**Worked example: mean nearest-neighbour distance, density and density of states near the Fermi level of crystals that contain silicon**

This table gives calculated values of mean nearest-neighbour distance, density and density of states near the Fermi level for 15 crystals that contain silicon. The calculations were done with rev-vdW-DF2 in CP2K. The mean atomic mass is fixed by the formula alone, so it does not depend on the calculations.

```
crystal        structure  mean nearest-neighbour distance (Å)  density (g/cm³)  DOS within 0.2 eV of the Fermi level (states/eV per atom)  mean atomic mass (u)
Si5GeC4              R3m                                1.948              3.4                                                      0.189                  26.1
Ta2SiGe             Pmmm                                2.621             11.7                                                      0.428                 115.7
Si4GeC3             Amm2                                1.967              3.6                                                      0.098                  27.6
Si3GeSnC3           P3m1                                2.019              4.5                                                      0.225                  39.0
ZrHfTaSi              Pm                                2.691             10.4                                                      0.900                 119.7
Si3Ge2SnC2            Pm                                2.111              4.8                                                      0.267                  46.5
HfCo2Si2          I4/mmm                                2.359              8.9                                                      0.512                  70.5
PdPt3Si3Ge            Pm                                2.449             11.2                                                      0.252                 106.1
NbPdW2Si5             Cm                                2.595              9.0                                                      0.433                  78.6
PtSi2               Pnnm                                2.398              8.6                                                      0.341                  83.8
HfSiC2             P-6m2                                2.009              7.4                                                      0.185                  57.6
TiNbSi             P-62m                                2.582              5.9                                                      0.867                  56.3
NbRuSi      half-Heusler                                2.561              7.1                                                      1.225                  74.0
W3Si               Pm-3n                                2.535             16.1                                                      0.436                 144.9
TiTaSi             P-62m                                2.574              9.0                                                      0.894                  85.6
```

As a rule, crystals with a higher mean atomic mass also have a higher density, though there are exceptions. Compare ZrHfTaSi with Ta2SiGe. Although ZrHfTaSi has the higher mean atomic mass of the two (119.7 u and 115.7 u), its density of 10.4 g/cm³ is lower than the 11.7 g/cm³ of Ta2SiGe. Why is ZrHfTaSi less dense than Ta2SiGe when its atoms are heavier? Its volume per atom is 19.14 Å³, against 16.38 Å³ for Ta2SiGe. Density is the mean atomic mass divided by the volume per atom, so the extra room more than makes up for the extra mass. Splitting the table in two is useful here: the 5 crystals that contain carbon average 4.7 g/cm³ in density, and the others average 9.8 g/cm³. These results do not show whether each crystal can be made in practice, and some of them are known only on paper.